Calculations with PBE in Quantum ESPRESSO 7.5 provided the electron affinity, minimum direct gap and surface energy of 9 films that contain mercury, which are listed in the table below.

```
crystal           crystal structure   film  electron affinity (eV)  minimum direct gap (eV)  surface energy (J/m²)
HgS(10-10)                   P6_3mc  3.7 Å                     4.9                      0.6                  0.108
HgAs2O6(11-20)                P-31m  5.0 Å                     4.8                      2.6                  0.290
Hg2TeSe(11-20)                 P3m1  9.1 Å                     4.6                      0.7                  0.060
CdHgTeSe(11-20)                 R3m  9.1 Å                     4.4                      0.9                  0.150
Cd5HgS6(010)                     Cm  6.3 Å                     4.3                      1.5                  0.370
MgHgS2(11-20)                   R3m  6.2 Å                     4.2                      1.8                  0.373
ZnHgS2(11-20)                   R3m  4.0 Å                     4.1                      1.8                  0.165
HgCdTe2(11-20)                 P3m1  7.0 Å                     4.0                      1.3                  0.134
BeCdHgTe3(11-20)               P3m1  6.7 Å                     3.9                      1.3                  0.125
```

The largest minimum direct gap in the table belongs to HgAs2O6(11-20) (2.6 eV), the smallest to HgS(10-10) (0.6 eV). Crystals with a higher surface energy tend to have a larger minimum direct gap as well. The comparison of CdHgTeSe(11-20) with BeCdHgTe3(11-20) departs from the trend: the surface energy is 0.150 J/m² for CdHgTeSe(11-20) and 0.125 J/m² for BeCdHgTe3(11-20), but the minimum direct gap is 0.9 eV and 1.3 eV, so CdHgTeSe(11-20) has the smaller value. Of the crystals in the table, 4 contain tellurium. Their mean minimum direct gap is 1.1 eV, against 1.7 eV for the others.